**Volume per atom, effective hole mass and band gap of crystals of space group Pm that contain selenium**

This entry records volume per atom, effective hole mass and band gap for 6 crystals of space group Pm that contain selenium. None of the values are measured: each comes from an LDA calculation in SIESTA.

| crystal | volume per atom (Å³) | hole mass (mₑ) | band gap (eV) |
|---|---|---|---|
| Al6Ga2Te3Se5 | 26.3 | 0.3 | 0.791 |
| Al8Te3Se3S2 | 25.4 | 0.4 | 0.781 |
| AlGa3In4Se5S3 | 25.0 | 0.2 | 0.679 |
| Mo4TeSe4S3 | 19.5 | 1.1 | 0.578 |
| Al5Ga2InTe3Se5 | 26.8 | 0.3 | 0.755 |
| Mo4Te3Se5 | 21.6 | 1.3 | 0.608 |

The band gap is largest for Al6Ga2Te3Se5 (0.791 eV) and smallest for Mo4TeSe4S3 (0.578 eV). On the whole, crystals with a larger band gap also have a larger volume per atom. The tendency is not without exceptions. It does not hold for Al6Ga2Te3Se5 against Al5Ga2InTe3Se5: band gap 0.791 eV against 0.755 eV, but volume per atom 26.3 Å³ against 26.8 Å³, so the volume per atom of Al6Ga2Te3Se5 is smaller. Splitting the table, the 3 crystals that contain gallium average 0.742 eV in band gap, and the rest average 0.656 eV. Measured band gaps are usually larger than those obtained with LDA.